**Crystals of three elements: volume per atom and density**

For 11 crystals of three elements, the volume per atom and density were calculated with r2SCAN, using the unnamed plane-wave code. The results are given in the following table. Unlike the other columns, the mean atomic mass was not calculated but derived from the formula.

```
crystal   structure  volume per atom (Å³)  density (g/cm³)  mean atomic mass (u)
SnPb6Te7       R-3m                  34.5              7.7                161.08
Sn3PbS4       Pm-3m                  25.1              5.7                 86.45
LaAgO2     I4_1/amd                  16.7              6.9                 69.69
PbZrO3         Imma                  14.2              8.1                 69.28
Ge3Se2S        C2/m                  21.3              5.3                 67.98
CsOs2O6       Fd-3m                  14.5              7.7                 67.71
CsTeO4     I4_1/amd                  22.0              4.1                 54.08
CaZrSi2        Amm2                  20.0              3.9                 46.87
Ga2PN         P-4m2                  15.4              5.0                 46.11
CoNi3Si8     P4/mmm                  12.8              5.0                 38.31
NbSi5C6        P3m1                  11.0              3.8                 25.45
```

The volume per atom ranges from 11.0 Å³ for NbSi5C6 to 34.5 Å³ for SnPb6Te7. As a tendency, the crystals whose mean atomic mass is higher also show a larger volume per atom. PbZrO3 and CaZrSi2 do not follow the tendency. The mean atomic mass is 69.28 u for PbZrO3 and 46.87 u for CaZrSi2, so higher for PbZrO3, while the volume per atom of PbZrO3 (14.2 Å³) is smaller than that of CaZrSi2 (20.0 Å³). A mean volume per atom of 24.6 Å³ is found for the 3 crystals that contain lead, and one of 16.7 Å³ for the others.